Using the unnamed code at the PBE level, the distance to the site's neighbours, gap between filled and empty levels, change in volume per atom and maximum atomic spin moment were worked out for 11 nitrogen-doped crystals, as the table shows.

| crystal | crystal structure | defect | mean distance to neighbours (Å) | gap between filled and empty levels (eV) | change in volume (%) | max. spin moment of an atom (μB) |
|---|---|---|---|---|---|---|
| ScAlIn2O6 | P-6m2 | N-doped, cell of 30 atoms | 1.9883 | 1.37 | 0.54 | 0.61 |
| Mg3AlGaO6 | R3m | N-doped, cell of 44 atoms | 1.8578 | 0.95 | 0.43 | 0.52 |
| Si3GeO8 | P2/m | N-doped, cell of 48 atoms | 1.8265 | 0.90 | 0.43 | 0.54 |
| ZrTi3O8 | C222 | N-doped, cell of 36 atoms | 2.0770 | 0.81 | 0.41 | 0.54 |
| LaPO4 | I4_1/amd | N-doped, cell of 36 atoms | 1.6395 | 0.54 | 0.61 | 0.46 |
| MgZnW2O8 | P2 | N-doped, cell of 24 atoms | 1.8663 | 0.46 | 0.93 | 0.48 |
| MgZnO2 | P3m1 | N-doped, cell of 36 atoms | 2.0266 | 0.25 | 0.44 | 0.46 |
| Mg2ZnO3 | P-3m1 | N-doped, cell of 54 atoms | 2.1569 | 0.12 | 0.49 | 0.55 |
| MgZn3O4 | I222 | N-doped, −1.5% biaxial strain in the (100) plane, cell of 32 atoms | 1.9801 | 0.00 | 0.12 | 0.42 |
| MgZnCd2S2O2 | Amm2 | N-doped, cell of 32 atoms | 1.9791 | 0.00 | −2.88 | 0.31 |
| GaInCu2O4 | P-6m2 | N-doped, cell of 48 atoms | 1.8017 | 0.00 | 0.11 | 0.17 |

Where the maximum atomic spin moment was larger, the gap between filled and empty levels was usually larger too. A counterexample came from N-doped Mg2ZnO3 and N-doped Mg3AlGaO6: with 0.55 μB the maximum atomic spin moment of N-doped Mg2ZnO3 was larger than the 0.52 μB of N-doped Mg3AlGaO6, but its gap between filled and empty levels of 0.12 eV was smaller than 0.95 eV. The 5 crystals that contain zinc had a mean gap between filled and empty levels of 0.17 eV, the rest one of 0.76 eV.